The mean nearest-neighbour distance and band gap tabulated here were calculated for 12 films that contain rubidium. The calculations used r2SCAN and were run in VASP 6.6.1.

```json
[
  {"crystal": "Rb2Pd3Se4(010)", "crystal structure": "Fddd", "film": "8.3 Å", "mean nearest-neighbour distance (Å)": 2.66, "band gap (eV)": 0.000},
  {"crystal": "Rb2PtC2(11-20)", "crystal structure": "P-3m1", "film": "8.2 Å", "mean nearest-neighbour distance (Å)": 2.09, "band gap (eV)": 0.613},
  {"crystal": "Rb2NaCoF6(110)", "crystal structure": "Fm-3m", "film": "6.1 Å", "mean nearest-neighbour distance (Å)": 2.11, "band gap (eV)": 1.026},
  {"crystal": "RbO(100)", "crystal structure": "Immm", "film": "4.2 Å", "mean nearest-neighbour distance (Å)": 2.09, "band gap (eV)": 1.434},
  {"crystal": "Rb2PdCl6(111)", "crystal structure": "Fm-3m", "film": "5.7 Å", "mean nearest-neighbour distance (Å)": 2.57, "band gap (eV)": 1.797},
  {"crystal": "RbBSe3(001)", "crystal structure": "P2_1/c", "film": "8.9 Å", "mean nearest-neighbour distance (Å)": 2.31, "band gap (eV)": 1.957},
  {"crystal": "RbYS2(11-20)", "crystal structure": "R-3m", "film": "4.1 Å", "mean nearest-neighbour distance (Å)": 2.79, "band gap (eV)": 3.494},
  {"crystal": "RbBr(110)", "crystal structure": "rock salt", "film": "7.4 Å", "mean nearest-neighbour distance (Å)": 3.41, "band gap (eV)": 4.273},
  {"crystal": "RbKIBr(110)", "crystal structure": "P4/mmm", "film": "3.5 Å", "mean nearest-neighbour distance (Å)": 3.50, "band gap (eV)": 4.764},
  {"crystal": "RbNaF2(110)", "crystal structure": "P4/mmm", "film": "10.6 Å", "mean nearest-neighbour distance (Å)": 2.45, "band gap (eV)": 5.312},
  {"crystal": "RbK2Cl3(010)", "crystal structure": "Immm", "film": "12.7 Å", "mean nearest-neighbour distance (Å)": 3.16, "band gap (eV)": 5.633},
  {"crystal": "RbAsF6(11-20)", "crystal structure": "R-3", "film": "3.8 Å", "mean nearest-neighbour distance (Å)": 1.88, "band gap (eV)": 6.747}
]
```

There is no evident trend linking the mean nearest-neighbour distance to the band gap across these entries. The largest mean nearest-neighbour distance in the table belongs to RbKIBr(110) (3.50 Å). The smallest mean nearest-neighbour distance belongs to RbAsF6(11-20) (1.88 Å).